### Calculated net spin moment per atom and Fermi velocity of crystals of space group R-3m

The following table gathers 10 crystals of space group R-3m. For each of them, the net spin moment per atom and Fermi velocity were obtained by calculation with PBEsol in VASP.

| crystal | net moment per atom (μB) | mean Fermi velocity (×10⁵ m/s) |
|---|---|---|
| CrNi3 | 0.21 | 2.470 |
| NiAgPt2 | 0.26 | 3.277 |
| GaCo | 0.36 | 3.702 |
| CrMoC2 | 0.39 | 3.591 |
| Ce2BiSb | 0.40 | 0.601 |
| NbCrN2 | 0.46 | 4.908 |
| MnPdO2 | 0.53 | 2.576 |
| MnRu3 | 0.97 | 2.702 |
| GdYSb2 | 1.74 | 6.003 |
| Fe3Ni | 2.05 | 2.977 |

The highest Fermi velocity in the table belongs to GdYSb2 (6.003 ×10⁵ m/s), the lowest to Ce2BiSb (0.601 ×10⁵ m/s). If one sorts the table by Fermi velocity, the net spin moment per atom shows no clear pattern along the list.